## Computed minimum direct gaps for crystals of space group I-4

Below are minimum direct gaps of 11 crystals of space group I-4, calculated with LDA using Quantum ESPRESSO. The structures were relaxed with PBEsol beforehand. Mean atomic masses are from the formulas, not from the runs.

```
crystal    minimum direct gap (eV)  mean atomic mass (u)
BeSO4                         7.06                  17.5
BeSeO4                        4.33                  25.3
Al2GaBN4                      3.02                  23.8
BeTeO4                        2.93                  33.4
Sc2AlGaN4                     2.78                  30.3
Al2GaInN4                     2.07                  36.8
ZnAg2SiS4                     1.56                  54.7
YGaCu2S4                      1.28                  51.7
AlGaCu2S4                     1.08                  44.0
AlGaIn2N4                     0.96                  47.8
ZnAu2SiS4                     0.53                  77.0
```

A higher mean atomic mass usually goes with a smaller minimum direct gap. One exception is ZnAg2SiS4. Its mean atomic mass is higher than that of AlGaCu2S4 (54.7 u vs 44.0 u), but its minimum direct gap is larger (1.56 eV vs 1.08 eV). BeSO4 tops the table in minimum direct gap with 7.06 eV, while ZnAu2SiS4 sits at the bottom with 0.53 eV. BeSO4 7.06 eV, BeSeO4 4.33 eV, BeTeO4 2.93 eV: the minimum direct gap decreases at each step down the group.